**Density and lattice parameter c across crystals of the WC type**

Density and lattice parameter c, calculated with revPBE in VASP 6.6.1, for 6 crystals of the WC type. Values are below.

\begin{tabular}{lrr}
\hline
crystal & density (g/cm³) & c (Å) \\
\hline
NbN & 8.044 & 2.891 \\
AlRh & 7.421 & 3.824 \\
AlAg & 6.487 & 4.478 \\
CoAg & 9.215 & 4.639 \\
AgRu & 10.765 & 4.873 \\
AgIr & 15.393 & 4.904 \\
\hline
\end{tabular}

- The density of AgIr is the highest here, 15.393 g/cm³. That of AlAg is the lowest, 6.487 g/cm³.
- Density and lattice parameter c tend to rise together here. There are exceptions.
- One case that does not fit: NbN against AlAg. The density of NbN is higher (8.044 g/cm³ against 6.487 g/cm³). Its lattice parameter c is smaller (2.891 Å against 4.478 Å).

revPBE volumes: usually slightly above measured values. Densities: slightly below.